**A table of Fermi velocity and mean nearest-neighbour distance for crystals that contain gold**

The table below lists the Fermi velocity and mean nearest-neighbour distance of 10 crystals that contain gold, and every value in it was calculated with r2SCAN in the unnamed plane-wave code.

| crystal | structure | mean Fermi velocity (×10⁵ m/s) | mean nearest-neighbour distance (Å) |
|---|---|---|---|
| AlCu2Au | Heusler | 13.064 | 2.61 |
| LiAu2 | CdI2 type | 12.669 | 2.69 |
| CuAu | WC type | 11.772 | 2.69 |
| LiAu | CsCl type | 11.587 | 2.68 |
| AuSi | NiAs type | 8.957 | 2.63 |
| InAuPdSb | P3m1 | 8.940 | 2.76 |
| YAu | CsCl type | 6.874 | 3.10 |
| Nb3Au | Cmmm | 4.653 | 2.80 |
| La2CuAu | P4/mmm | 4.598 | 3.20 |
| TaAu2 | I4/mmm | 4.225 | 2.82 |

- There is a clear inverse trend between the mean nearest-neighbour distance and the Fermi velocity. On the whole, the crystals with a larger mean nearest-neighbour distance show a lower Fermi velocity.
- Not every pair follows the trend, however. LiAu2 has a larger mean nearest-neighbour distance than AuSi, with 2.69 Å compared with 2.63 Å, but its Fermi velocity of 12.669 ×10⁵ m/s is higher than the 8.957 ×10⁵ m/s of AuSi.
- If we sort the table by mean nearest-neighbour distance, La2CuAu comes out on top with 3.20 Å, and AlCu2Au sits at the bottom with 2.61 Å.